### Outward shift of the neighbours, gap between filled and empty levels and maximum atomic spin moment for a set of point defects in crystals that contain silicon

The table lists the outward shift of the neighbours, gap between filled and empty levels and maximum atomic spin moment of 9 point defects in crystals that contain silicon. All values were calculated with PBEsol in Quantum ESPRESSO.

```
crystal   crystal structure                                               defect  mean outward shift of neighbours (Å)  gap between filled and empty levels (eV)  max. spin moment of an atom (μB)
SiO2                 C222_1                         Si vacancy, cell of 35 atoms                                 -0.24                                     0.501                              0.58
Si5GeN8                 I-4  N vacancy (next to 1 Ge and 2 Si), cell of 27 atoms                                 -0.09                                     0.179                              0.07
Si3N4                  P31c            N vacancy (site 2 of 4), cell of 27 atoms                                 -0.08                                     0.000                              0.05
Ba3SrSi8                R32           Si vacancy (site 1 of 2), cell of 23 atoms                                  0.03                                     0.000                              0.01
Si2CO6                   C2                          C vacancy, cell of 35 atoms                                  0.03                                     0.838                              0.74
MgSiO3                  R3c                         Mg vacancy, cell of 39 atoms                                  0.09                                     0.000                              0.20
SiGeO4                 Pnc2                         Si vacancy, cell of 23 atoms                                  0.11                                     0.000                              0.42
TiSiO4                F-43m                         Ti vacancy, cell of 23 atoms                                  0.14                                     0.235                              0.62
Tl2SiF6               Fm-3m                         Tl vacancy, cell of 35 atoms                                  0.25                                     0.024                              0.33
```

The maximum atomic spin moment ranged from 0.01 μB for the Si vacancy in Ba3SrSi8 to 0.74 μB for the C vacancy in Si2CO6. A larger gap between filled and empty levels tended to go with a larger maximum atomic spin moment in this table. The N vacancy in Si5GeN8 and the Si vacancy in SiGeO4 did not fit this. The gap between filled and empty levels of the N vacancy in Si5GeN8 was larger (0.179 eV against 0.000 eV), but its maximum atomic spin moment, 0.07 μB, was smaller than the 0.42 μB of the Si vacancy in SiGeO4. The 5 crystals that contain oxygen had a mean maximum atomic spin moment of 0.51 μB, the others one of 0.12 μB.